**Calculated maximum shift of a host atom, outward shift of the neighbours and defect formation energy for carbon vacancies**

Calculated with PET-MAD-S 1.6 in UPET, the maximum shift of a host atom, outward shift of the neighbours and defect formation energy of 13 carbon vacancies are collected in the table below.

| crystal | crystal structure | defect | max. shift of a host atom (Å) | mean outward shift of neighbours (Å) | defect formation energy (eV) |
|---|---|---|---|---|---|
| Si3C | Fmm2 | C vacancy, cell of 31 atoms | 1.332 | -0.178 | 1.0 |
| Ta3NbSi4C8 | P3m1 | C vacancy (site 1 of 8), cell of 47 atoms | 0.188 | -0.170 | 1.3 |
| Si2GeSnC4 | Pm | C vacancy (next to 1 Ge, 1 Si and 2 Sn), cell of 31 atoms | 0.238 | -0.032 | 0.6 |
| Si3GeC2 | C222 | C vacancy (site 2 of 3), cell of 23 atoms | 0.340 | -0.014 | 0.9 |
| WSiC2 | R3m | C vacancy (4-fold site), cell of 27 atoms | 0.538 | 0.007 | 0.6 |
| Ta8C5 | R-3m | C vacancy (site 3 of 3), cell of 25 atoms | 0.041 | 0.013 | -0.2 |
| Ta4C3 | R3m | C vacancy (site 3 of 3), cell of 27 atoms | 0.107 | 0.023 | 0.7 |
| W4MoC5 | Cm | C vacancy (site 5 of 5), cell of 29 atoms | 0.045 | 0.029 | 2.1 |
| TiSiC2 | P6_3mc | C vacancy (next to 3 Si and 1 Ti), cell of 31 atoms | 0.163 | 0.044 | 1.9 |
| In2CO | P3m1 | C vacancy, cell of 35 atoms | 0.350 | 0.065 | -1.5 |
| Hf3Nb2C5 | R-3m | C vacancy (site 2 of 3), cell of 29 atoms | 0.097 | 0.097 | 1.5 |
| Ti2CN | R-3m | C vacancy, cell of 27 atoms | 0.106 | 0.104 | 1.2 |
| Si6SnC | R3m | C vacancy, cell of 31 atoms | 1.656 | 0.419 | -0.1 |

The maximum shift of a host atom and the outward shift of the neighbours vary here without an evident connection. Defect energies are for neutral defects and for atoms exchanged with the pure elements.